### Table of calculated net spin moments per atom: crystals that contain antimony

The table collects the calculated net spin moments per atom of 8 crystals that contain antimony, obtained with SCAN as implemented in VASP 6.6.1. The calculations were carried out on structures that had already been relaxed with PBE. The mean atomic mass is not a result of the calculations but follows directly from the chemical formula.

| crystal | structure | net moment per atom (μB) | mean atomic mass (u) |
|---|---|---|---|
| Ti2BiSbO6 | Cm | 0.181 | 52 |
| SmSbTe | P4/nmm | 1.762 | 133 |
| MnCu7Sb4 | Amm2 | 0.295 | 82 |
| Mn2CoAuSb2 | R3m | 1.364 | 102 |
| Li3Ni2SbO6 | C2/c | 0.333 | 30 |
| Mn2FeCuSb2 | R3m | 1.599 | 79 |
| Mn2BiSbO6 | Cm | 0.800 | 54 |
| Fe2BiSbO6 | Cm | 1.000 | 54 |

The net spin moment per atom is largest for SmSbTe (1.762 μB) and smallest for Ti2BiSbO6 (0.181 μB). Crystals with a larger net spin moment per atom tend to have a higher mean atomic mass as well. An exception to this tendency is provided by Fe2BiSbO6 and MnCu7Sb4: Fe2BiSbO6 has the larger net spin moment per atom of the two (1.000 μB against 0.295 μB), yet its mean atomic mass (54 u) is lower than that of MnCu7Sb4 (82 u).